# Poisson's ratio, transverse speed of sound, Grüneisen parameter and minimum optical phonon frequency of crystals with the fluorite structure from calculation

We calculated the Poisson's ratio, transverse speed of sound, Grüneisen parameter and minimum optical phonon frequency of 6 crystals with the fluorite structure with LDA in VASP. The results are collected in the table.

| crystal | Poisson's ratio | transverse speed of sound (km/s) | Grüneisen parameter at 300 K | min. optical phonon at Γ (cm⁻¹) |
|---|---|---|---|---|
| SrCl2 | 0.333 | 2.23 | 1.7 | 156 |
| CaCl2 | 0.346 | 2.55 | 1.9 | 176 |
| HgF2 | 0.417 | 1.48 | 2.3 | 214 |
| BaCl2 | 0.337 | 1.93 | 1.6 | 144 |
| BaH2 | 0.273 | 2.13 | 0.7 | 567 |
| CdF2 | 0.370 | 2.35 | 2.0 | 245 |

As a tendency, the Grüneisen parameter is larger for the crystals with a higher Poisson's ratio. BaCl2 and SrCl2 run against this tendency. The Poisson's ratio is 0.337 for BaCl2 and 0.333 for SrCl2, but the Grüneisen parameter of BaCl2, 1.6, is smaller than that of SrCl2, 1.7. The Poisson's ratio ranges from 0.273 for BaH2 to 0.417 for HgF2.